**Band gaps of crystals that contain thallium**

For 12 crystals that contain thallium, the band gaps were calculated with rSCAN. The program used was VASP 6.6.1. The table below shows the results. Before these calculations, the structures had been relaxed with PBEsol, which is a different method. The column with the mean atomic mass was not calculated. It is obtained from the formula of each crystal.

```
crystal	structure	band gap (eV)	mean atomic mass (u)
BaTl2	P6_3/mmc	0.0	182.03
Ga3Tl5	C2/m	0.0	153.88
HfAlTlBi2	P-4m2	0.0	165.56
In3TlSb4	P3m1	0.0	129.49
Li3TlSe2	Cmme	0.3	63.86
Tl2Ge2Br3Cl3	P-4m2	0.4	90.01
GaTlTeSe	Fmmm	0.6	120.17
RbGa4Tl3Te4Se4	C222	1.1	112.74
RbGa2TlTe2Se2	F222	1.6	105.30
VTlO3	R-3	1.8	60.66
NbTlF8	Amm2	2.3	44.93
CsMg2TlCl6	P-6m2	5.0	59.86
```

The band gap and the mean atomic mass tend to move in opposite directions: a larger band gap usually goes with a lower mean atomic mass. Compare RbGa4Tl3Te4Se4 and Li3TlSe2. RbGa4Tl3Te4Se4 has the larger band gap, 1.1 eV against 0.3 eV. Its mean atomic mass, however, is higher: 112.74 u against 63.86 u.